The table below gives the density of states near the Fermi level, maximum shift of a host atom and defect formation energy of 6 hydrogen interstitials, all calculated with PBEsol in the unnamed code.

```
crystal	crystal structure	defect	DOS within 0.4 eV of the Fermi level (states/eV per atom)	max. shift of a host atom (Å)	defect formation energy (eV)
CoTe2	Pnnm	H interstitial, cell of 25 atoms	0.72	0.19	0.836
TiIr2WO8	Immm	H interstitial, cell of 25 atoms	0.29	0.31	0.029
NaFeAs	P4/nmm	H interstitial, cell of 25 atoms	0.53	0.19	0.279
LaS	rock salt	H interstitial, cell of 33 atoms	0.51	0.15	-0.083
HfVN2	P-6m2	H interstitial, cell of 33 atoms	0.57	0.14	0.460
Co2NiPt	Pmmm	H interstitial, cell of 33 atoms	1.12	0.06	0.259
```

The density of states near the Fermi level is highest for the H interstitial in Co2NiPt and lowest for the H interstitial in TiIr2WO8, the two values being 1.12 states/eV per atom and 0.29 states/eV per atom. There is a general tendency for the maximum shift of a host atom to be smaller in crystals with a higher density of states near the Fermi level. One exception is the H interstitial in CoTe2: its density of states near the Fermi level of 0.72 states/eV per atom is higher than the 0.51 states/eV per atom of the H interstitial in LaS, but its maximum shift of a host atom, 0.19 Å, is larger than that of the H interstitial in LaS, 0.15 Å. The defects are neutral, and their energies are for atoms exchanged with the pure elements.